The table below has 15 crystals of three elements in it. The columns are elastic constant C12, volume per atom and elastic constant C13. None of it is measured. It all comes from PET-OMat-S runs in UPET.

```
crystal            C12 (GPa)  volume per atom (Å³)  C13 (GPa)
FeNiSi4 (P4/mmm)       96.02                 13.02      126.3
CaZn2Pd3 (P6/mmm)      59.21                 18.24       69.4
Cd6SnSe7 (I4/mmm)      41.93                 24.28       35.1
LiIn2H6 (P321)         29.21                 11.99       24.2
LaCu4Pd (R3m)          90.39                 16.29       74.8
Co3Ge2Se2 (R-3m)       58.13                 15.08       63.9
MgTiSe3 (R-3)          41.66                 22.59       36.8
CdPb3S4 (R-3m)         45.53                 25.40       43.4
Al2SbP (R3m)           35.65                 25.27       33.3
LaNi3Sn2 (P6/mmm)      68.63                 18.70       72.1
Ge4SnPb (P3m1)         28.58                 29.18       22.4
HfFe4Mo (P6_3mc)       73.06                 12.99      101.0
Zr3CN (R-3)           117.30                 14.98      109.2
Mg3BeO4 (I-42m)        97.93                 10.77      103.9
VCr2N3 (P-3m1)        194.78                  8.75      227.2
```

Now compare the elastic constant C13 with the elastic constant C12. A higher elastic constant C13 mostly comes with a higher elastic constant C12. The trend isn't perfect. Compare FeNiSi4 with Zr3CN. Elastic constant C13: 126.3 GPa and 109.2 GPa. Elastic constant C12: 96.02 GPa and 117.30 GPa. So FeNiSi4 has the higher elastic constant C13, but its elastic constant C12 is lower. Which crystal has the highest elastic constant C12? That's VCr2N3, at 194.78 GPa. The lowest belongs to Ge4SnPb, at 28.58 GPa.